### Minimum direct gaps of crystals that contain indium

Table of minimum direct gaps, calculated with LDA (VWN) in FLEUR, covering 9 crystals that contain indium. Geometries: taken from a prior relaxation with PBEsol. The mean atomic mass needs no calculation beyond the formula.

| crystal | mean atomic mass (u) | minimum direct gap (eV) |
|---|---|---|
| LiInO2 (I4_1/amd) | 38.44 | 2.6 |
| AlInO3 (R-3) | 37.96 | 2.8 |
| Al2InP3 (P3m1) | 43.62 | 1.7 |
| Ga3InN4 (P3m1) | 47.50 | 0.7 |
| InCuO2 (P6_3/mmc) | 52.59 | 0.7 |
| Al2GaInN4 (P-42m) | 36.82 | 1.9 |
| YInN2 (I4_1/amd) | 57.94 | 1.4 |
| In6MoO12 (R-3) | 51.41 | 2.2 |
| In4BrCl3 (P4/mmm) | 80.69 | 0.7 |

Most crystals with a higher mean atomic mass have a smaller minimum direct gap, but the trend is not strict. Compare LiInO2 with Al2GaInN4: LiInO2 has the higher mean atomic mass (38.44 u against 36.82 u) but the larger minimum direct gap (2.6 eV against 1.9 eV). For the 4 entries that contain oxygen, the mean minimum direct gap comes to 2.1 eV, against 1.3 eV for the others.